### A look at longitudinal speed of sound, maximum zone-centre phonon frequency without LO shift and shear modulus in crystals that contain platinum

The table below lists the longitudinal speed of sound, maximum zone-centre phonon frequency without LO shift and shear modulus of 18 crystals that contain platinum, all calculated with PET-OMat-S in UPET.

| crystal | structure | longitudinal speed of sound (km/s) | max. phonon at Γ, no LO shift (cm⁻¹) | shear modulus (GPa) |
|---|---|---|---|---|
| ZrPtRuSi2 | I-4m2 | 5.68 | 532 | 85.19 |
| Co4Pt5 | I4/mmm | 4.23 | 202 | 83.90 |
| TiAl2CoPt2 | Amm2 | 5.14 | 352 | 80.66 |
| FeNi2Pt | Pmmm | 4.89 | 244 | 80.00 |
| Fe2Ni2Pd3Pt | Amm2 | 4.67 | 229 | 73.34 |
| Al3NiPtMo | Amm2 | 5.58 | 377 | 73.16 |
| CoNi3Pt4Si8 | Pm | 5.30 | 433 | 70.28 |
| Al6NiPtRh4 | P4/mmm | 5.66 | 384 | 67.12 |
| Pt3W4 | I4mm | 4.22 | 211 | 63.33 |
| Al6Ni4CuPt | Pm | 5.72 | 367 | 59.73 |
| CoCu5Pt | Cm | 4.60 | 246 | 54.18 |
| Ni2PtIrSi2 | P3m1 | 4.53 | 390 | 53.36 |
| Mn2PdPt | Pmmm | 4.08 | 238 | 50.28 |
| Fe5Co3NiPt | Amm2 | 4.71 | 293 | 49.30 |
| TaNi2PtSi4 | Pm | 5.10 | 412 | 48.27 |
| TiAlCoPt | P4mm | 4.68 | 348 | 47.57 |
| Fe9NiPdPt | Pm | 4.56 | 280 | 42.76 |
| Pd2Pt7 | P-31m | 3.87 | 183 | 40.42 |

No crystal in the table exceeds the longitudinal speed of sound of Al6Ni4CuPt, at 5.72 km/s, and none falls below that of Pd2Pt7, at 3.87 km/s. Crystals with a higher maximum zone-centre phonon frequency without LO shift tend to have a higher longitudinal speed of sound as well, though not in every case. The trend does not hold for Ni2PtIrSi2 and FeNi2Pt. With 390 cm⁻¹ against 244 cm⁻¹, Ni2PtIrSi2 is the one whose maximum zone-centre phonon frequency without LO shift is higher, but its longitudinal speed of sound is lower (4.53 km/s against 4.89 km/s). The 4 crystals that contain palladium have a mean longitudinal speed of sound of 4.29 km/s, compared with 5.00 km/s for the rest.